For 13 crystals of space group P3m1, volume per atom and band gap were computed using LAK in VASP 6.6.1, and the results are collected below.

```
crystal     volume per atom (Å³)  band gap (eV)
Al3NiPtRh                  13.49           0.00
Al6SbAs3N2                 19.72           0.00
GaInSb2                    34.06           0.00
SiSn3                      32.95           0.00
In3BN4                     13.82           0.51
GaCuS2                     17.69           0.57
AlIn2N3                    14.25           0.94
Al2InSb3                   32.88           0.99
GaBPN                      12.11           1.03
MgZnTe2                    32.49           1.90
ScGaInN3                   11.41           2.31
Al2GaB3N6                   8.47           4.46
Al5BN6                      9.78           4.88
```

The volume per atom ranges from 8.47 Å³ for Al2GaB3N6 to 34.06 Å³ for GaInSb2. In general, the band gap falls as the volume per atom rises, with a few departures. Not every pair fits. Al2InSb3 has 32.88 Å³ for the volume per atom and Al3NiPtRh has 13.49 Å³, but the band gap of Al2InSb3 (0.99 eV) is larger than that of Al3NiPtRh (0.00 eV). Splitting the table, the 7 crystals that contain nitrogen give a mean volume per atom of 12.79 Å³, and the remaining ones 27.26 Å³.